The table below lists the volume per atom, bulk modulus, Poisson's ratio and Debye temperature of 11 crystals that contain phosphorus, all calculated with PBEsol in VASP.

| crystal | structure | volume per atom (Å³) | bulk modulus (GPa) | Poisson's ratio | elastic Debye temperature (K) |
|---|---|---|---|---|---|
| AlGa2SbP2 | Cm | 22.748 | 72.13 | 0.2559 | 366.8 |
| NaCdP | P6_3mc | 25.026 | 32.57 | 0.2867 | 238.1 |
| Al8As5P3 | Pm | 21.965 | 77.51 | 0.2720 | 425.1 |
| SrLiIn3P4 | P-43m | 25.832 | 52.55 | 0.3824 | 207.7 |
| Al3Ga2AsP4 | Cm | 20.785 | 82.89 | 0.2619 | 450.6 |
| Ga2AsP | R3m | 21.339 | 76.92 | 0.2413 | 377.9 |
| Al4SbAs2P | Pmm2 | 23.734 | 69.90 | 0.2739 | 371.4 |
| In4Sb3P | P-4m2 | 32.137 | 47.00 | 0.2935 | 211.0 |
| Sc2SbP | P4/mmm | 21.431 | 83.79 | 0.2617 | 378.7 |
| Na3P | I4/mmm | 20.627 | 28.99 | 0.2824 | 327.8 |
| Al2GaSbP2 | I-4m2 | 23.041 | 72.17 | 0.2698 | 379.6 |

At 83.79 GPa, the bulk modulus of Sc2SbP is highest among these crystals, and at 28.99 GPa, that of Na3P is lowest. Sorting the crystals by bulk modulus reveals a general tendency for the Debye temperature to be higher where the bulk modulus is higher. The trend does not hold for every pair. For SrLiIn3P4 the bulk modulus is 52.55 GPa, higher than the 28.99 GPa of Na3P, but the Debye temperature of SrLiIn3P4 is 207.7 K, which is lower than the 327.8 K found for Na3P.